Here the calculated volumes per atom are shown for 13 crystals of space group Fm-3m. The values come from PET-OMat-S calculations carried out in UPET. Unlike the other columns, the mean atomic mass needs no calculation. The formula gives it.

```
crystal	mean atomic mass (u)	volume per atom (Å³)
RbNa3	38.6	48.512
Rb2SnI6	116.8	46.851
K2LiLaCl6	43.7	30.158
K2PtCl6	54.0	27.872
Na6MnCl8	31.8	24.228
Rb2KGaF6	39.4	18.056
AgAu7	185.8	17.919
Hf2Ga6C	87.5	16.563
FeCo8Se8	68.2	16.186
Al7Cu	31.6	15.663
K2NaCrF6	26.7	14.995
ZnWPb2O6	76.0	13.348
Y2AlFeO6	35.7	10.493
```

In this table, knowing the volume per atom of a crystal tells you little about its mean atomic mass. The two are not clearly linked. In this set, RbNa3 has the largest volume per atom: 48.512 Å³. Y2AlFeO6 lies at the other end, with 10.493 Å³. Split the table in two. The 3 crystals that contain rubidium have a mean volume per atom of 37.806 Å³. The others have a mean of 18.742 Å³. Compare Rb2KGaF6 and AgAu7. Their volume per atom is nearly the same: 18.056 Å³ and 17.919 Å³. Their mean atomic mass is clearly not: 39.4 u and 185.8 u.